## The volume per atom, elastic constant C12 and minimum optical phonon frequency of crystals of space group I-4m2

This step of the workflow collects the volume per atom, elastic constant C12 and minimum optical phonon frequency of 12 crystals of space group I-4m2, each calculated with PET-OMAD-S using UPET 0.3.1.

```json
[
  {"crystal": "In5BiSb4", "volume per atom (Å³)": 35.19, "C12 (GPa)": 20.9, "min. optical phonon at Γ (cm⁻¹)": 31},
  {"crystal": "Hg5TeSe4", "volume per atom (Å³)": 29.96, "C12 (GPa)": 29.5, "min. optical phonon at Γ (cm⁻¹)": 11},
  {"crystal": "Cd2HgSe3", "volume per atom (Å³)": 28.36, "C12 (GPa)": 32.2, "min. optical phonon at Γ (cm⁻¹)": 27},
  {"crystal": "AlGa2As2P", "volume per atom (Å³)": 21.88, "C12 (GPa)": 27.6, "min. optical phonon at Γ (cm⁻¹)": 73},
  {"crystal": "AlGa2P3", "volume per atom (Å³)": 20.23, "C12 (GPa)": 31.7, "min. optical phonon at Γ (cm⁻¹)": 91},
  {"crystal": "AlGa4P5", "volume per atom (Å³)": 20.18, "C12 (GPa)": 31.1, "min. optical phonon at Γ (cm⁻¹)": 72},
  {"crystal": "AlB2SbP2", "volume per atom (Å³)": 16.31, "C12 (GPa)": 37.0, "min. optical phonon at Γ (cm⁻¹)": 136},
  {"crystal": "Ga3AsN2", "volume per atom (Å³)": 14.54, "C12 (GPa)": 103.8, "min. optical phonon at Γ (cm⁻¹)": 98},
  {"crystal": "YSc2InN4", "volume per atom (Å³)": 12.34, "C12 (GPa)": 101.0, "min. optical phonon at Γ (cm⁻¹)": 132},
  {"crystal": "Al2InN3", "volume per atom (Å³)": 11.99, "C12 (GPa)": 65.9, "min. optical phonon at Γ (cm⁻¹)": 154},
  {"crystal": "La3Si2N3O4", "volume per atom (Å³)": 11.85, "C12 (GPa)": 218.3, "min. optical phonon at Γ (cm⁻¹)": 42},
  {"crystal": "B7PN6", "volume per atom (Å³)": 6.52, "C12 (GPa)": 31.6, "min. optical phonon at Γ (cm⁻¹)": 244}
]
```

Across most of the table, the crystals with a larger volume per atom are the ones with a lower minimum optical phonon frequency. This does not hold for AlB2SbP2 and La3Si2N3O4. Although AlB2SbP2 has the larger volume per atom of the two (16.31 Å³ against 11.85 Å³), its minimum optical phonon frequency is higher, at 136 cm⁻¹ against 42 cm⁻¹. The two ends of the minimum optical phonon frequency column are B7PN6, whose value of 244 cm⁻¹ is the highest, and Hg5TeSe4, whose value of 11 cm⁻¹ is the lowest.